In this section I turn to 11 films that contain ruthenium. Their work function and density of states near the Fermi level, as listed below, come from calculations with LDA that I carried out in VASP. I did not relax the structures with the method used for the properties but beforehand, with PBEsol.

| crystal | crystal structure | film | work function (eV) | DOS within 0.2 eV of the Fermi level (states/eV per atom) |
|---|---|---|---|---|
| CoNiCuRu(100) | I-4m2 | 5.3 Å | 5.29 | 1.86 |
| FeCoRu(010) | – | 8 Å, Ru at the surface | 5.39 | 1.47 |
| IrRu(11-20) | WC type | 9.5 Å | 5.08 | 1.38 |
| GaRu3(0001) | P6_3/mmc | 8.6 Å | 5.03 | 1.37 |
| NiPd2RuGe2(100) | P4/nmm | 3.6 Å | 5.04 | 0.98 |
| Al2CoRu(110) | P4/mmm | 10.3 Å | 5.06 | 0.86 |
| Al3CoRhRu(010) | Amm2 | 6.2 Å | 5.01 | 0.81 |
| TiTaRu2(100) | Pmma | 6.6 Å | 4.87 | 0.79 |
| Co2PdRuSi4(001) | – | 9 Å, Pd at the surface | 4.85 | 0.64 |
| Co2IrRuSi4(001) | – | 9 Å, Ir at the surface | 4.94 | 0.58 |
| Al4NiRu(11-20) | R-3m | 8.1 Å | 4.69 | 0.47 |

Looking down the table, I see that the crystals with a larger work function mostly show a higher density of states near the Fermi level too. I note an exception in Al2CoRu(110) and GaRu3(0001). Although Al2CoRu(110) has a larger work function (5.06 eV) than GaRu3(0001) (5.03 eV), its density of states near the Fermi level of 0.86 states/eV per atom is lower than the 1.37 states/eV per atom found for GaRu3(0001).